Using VASP 6.6.1 and PBEsol, the substitution energy and change in volume per atom were calculated for 13 nickel-doped crystals, as listed in the table below.

```
crystal   crystal structure                                                               defect  substitution energy (eV)  change in volume (%)
Hg2Pt                P4/mmm                                           Ni-doped, cell of 24 atoms                       0.4                −1.454
Pt2Si                I4/mmm                                           Ni-doped, cell of 24 atoms                       0.5                −1.162
YIr2            cubic Laves                                           Ni-doped, cell of 24 atoms                       0.2                −1.002
Pd                      fcc                                           Ni-doped, cell of 27 atoms                       0.2                −0.914
TiPt3            Cu3Au type                                           Ni-doped, cell of 32 atoms                       0.3                −0.866
LiPd              CsCl type                                           Ni-doped, cell of 32 atoms                       1.2                −0.866
Rh                      fcc                                           Ni-doped, cell of 27 atoms                       0.3                −0.681
PdIr2                I4/mmm  Ni-doped, −0.8% biaxial strain in the (001) plane, cell of 27 atoms                       0.0                −0.482
AlCuIr                 Pmmm                                           Ni-doped, cell of 24 atoms                       0.3                −0.387
WSi2                 I4/mmm                                           Ni-doped, cell of 27 atoms                       1.4                −0.167
Ca4BiAs                I4mm                                           Ni-doped, cell of 30 atoms                       3.8                −0.036
HfN               rock salt                                           Ni-doped, cell of 32 atoms                       3.5                −0.017
ScCo2Si2             I4/mmm                                           Ni-doped, cell of 25 atoms                       0.1                 0.108
```

Ni-doped ScCo2Si2 has the largest change in volume per atom in the table, at 0.108 %, and Ni-doped Hg2Pt the smallest, at −1.454 %. The substitution energy does not follow the change in volume per atom in any clear way here. Splitting the table helps here: 3 crystals contain platinum, with a mean change in volume per atom of −1.161 %, against −0.444 % for the others.

Each defect is neutral, and its energy is taken relative to the pure elements, with which atoms are exchanged.